# Calculated elastic constant C12 and lattice parameter c across crystals of space group P-4m2

We run CP2K 2026.2 with rev-vdW-DF2 on 7 crystals of space group P-4m2 and report their calculated elastic constant C12 and lattice parameter c in the table.

```
crystal  C12 (GPa)   c (Å)
SiC3            19  4.0995
Zn2SeS          31  5.5689
Hg2SeS          31  6.1316
GeC3            32  4.2546
Cd2SeS          33  6.0540
SnC3            47  4.6591
GaInN2          56  4.8475
```

The lattice parameter c does not follow the elastic constant C12 in any clear way here. Going down the group in Zn2SeS 31 GPa, Cd2SeS 33 GPa, Hg2SeS 31 GPa, the elastic constant C12 does not move in one direction only.